Calculated values (PBEsol, the unnamed code) of the density of states near the Fermi level and defect formation energy for 16 oxygen interstitials follow.

```
crystal      crystal structure                                                                   defect  DOS within 0.4 eV of the Fermi level (states/eV per atom)  defect formation energy (eV)
Rh                         fcc                                         O interstitial, cell of 28 atoms                                                        1.3                          1.83
CsO2                    I4/mmm  O interstitial, −2% biaxial strain in the (001) plane, cell of 25 atoms                                                        1.2                          1.48
Ti                         hcp                                         O interstitial, cell of 37 atoms                                                        1.1                         −5.91
Ta8W                    I4/mmm                                         O interstitial, cell of 28 atoms                                                        1.0                         −2.90
OsMo3                    Pm-3n                                         O interstitial, cell of 33 atoms                                                        0.9                         −0.27
Zr6Co4Si5Ge                 Cm                                         O interstitial, cell of 49 atoms                                                        0.7                         −4.19
HfZn2              cubic Laves                                         O interstitial, cell of 25 atoms                                                        0.7                         −3.11
RuO2                    rutile                                         O interstitial, cell of 25 atoms                                                        0.6                          4.59
InMo6As                   Pm-3                                         O interstitial, cell of 33 atoms                                                        0.6                          0.88
Cu6SnO8                  Fm-3m                                         O interstitial, cell of 31 atoms                                                        0.5                          0.69
SrZrNi4P4                 C2/m                                         O interstitial, cell of 31 atoms                                                        0.4                         −0.75
Ta2BP                     R-3m                                         O interstitial, cell of 29 atoms                                                        0.4                         −0.74
ScNbC2                    R-3m                                         O interstitial, cell of 29 atoms                                                        0.2                          0.28
Rb2SbCl6                 Fm-3m                                         O interstitial, cell of 37 atoms                                                        0.2                          0.20
TiO                      P-62m                                         O interstitial, cell of 37 atoms                                                        0.2                          2.45
SiGeSn2                   P3m1                                         O interstitial, cell of 33 atoms                                                        0.1                         −2.33
```

Knowing the defect formation energy of a crystal in this table says little about its density of states near the Fermi level. Defect formation energy ranges from −5.91 eV for the O interstitial in Ti to 4.59 eV for the O interstitial in RuO2. Convention: defects are neutral, and the reference for added or removed atoms is the pure elements.